Formation energy, density and volume per atom in a set of crystals of three elements

Here we look at 8 crystals of three elements. Their formation energy, density and volume per atom were calculated with PET-OMAD-S, using UPET, and are given in the table. The mean atomic mass column is simply worked out from each formula.

\begin{tabular}{lrrrr}
\hline
crystal & formation energy (eV/atom) & mean atomic mass (u) & density (g/cm³) & volume per atom (Å³) \\
\hline
Rb2WCl6 (Fm-3m) & -1.39 & 63 & 3.95 & 26.5 \\
SrPd2As2 (P4/nmm) & -0.79 & 90 & 7.65 & 19.6 \\
Mg3CdTe4 (Pm) & -0.71 & 87 & 4.30 & 33.6 \\
HfV3C4 (Pm-3m) & -0.52 & 47 & 8.12 & 9.7 \\
GeSeS (I2\_12\_12\_1) & -0.28 & 61 & 4.09 & 24.9 \\
In2PBr (Pmn2\_1) & -0.24 & 85 & 5.35 & 26.4 \\
Zr3HfPb8 (Cm) & -0.06 & 176 & 11.84 & 24.6 \\
MgGa2As2 (Cmmm) & 0.10 & 63 & 5.16 & 20.2 \\
\hline
\end{tabular}

Of all the crystals in the table, Zr3HfPb8 has the highest density (11.84 g/cm³) and Rb2WCl6 the lowest (3.95 g/cm³). Most of the time, the crystals whose volume per atom is larger are the ones whose density is lower. This does not hold for Zr3HfPb8 and SrPd2As2, though: the volume per atom of Zr3HfPb8 is larger (24.6 Å³ compared with 19.6 Å³), yet its density is higher than that of SrPd2As2 (11.84 g/cm³ compared with 7.65 g/cm³). The higher density of Zr3HfPb8 comes from its heavier atoms. Its mean atomic mass is 176 u, while that of SrPd2As2 is 90 u. This more than makes up for the larger volume per atom of Zr3HfPb8, because density is mass per atom divided by volume per atom. GeSeS (24.9 Å³) and Zr3HfPb8 (24.6 Å³) hardly differ in volume per atom. Their densities, however, are 4.09 g/cm³ and 11.84 g/cm³.